This table contains calculated values of ionisation energy and band gap for 7 films that contain yttrium. All calculations were done in SIESTA 5.4.2 using LDA. The geometries were taken from earlier relaxations with PBEsol.

```
crystal          crystal structure    film  ionisation energy (eV)  band gap (eV)
YInTeSe(11-20)                 R3m   4.2 Å                     5.1           1.67
Y2Si2O7(110)                  C2/m  16.1 Å                     6.5           4.27
YAlO3(11-20)                  R-3c  10.5 Å                     6.8           4.08
Y2ScInN4(11-20)                R3m   8.4 Å                     3.3           0.65
YTaO4(010)                    P2/c  16.3 Å                     7.8           3.98
Y2Hf2O7(010)                  C2/m   4.7 Å                     5.1           3.29
YScInN3(010)                  Imm2   9.4 Å                     4.0           1.15
```

A higher ionisation energy usually goes together with a larger band gap in this table. The trend is broken by YTaO4(010) and Y2Si2O7(110). With 7.8 eV, YTaO4(010) has a higher ionisation energy than Y2Si2O7(110) with 6.5 eV, but the band gap of YTaO4(010) (3.98 eV) is smaller than that of Y2Si2O7(110) (4.27 eV). Of all crystals in the table, Y2Si2O7(110) has the largest band gap, at 4.27 eV. Y2ScInN4(11-20) has the smallest, at 0.65 eV.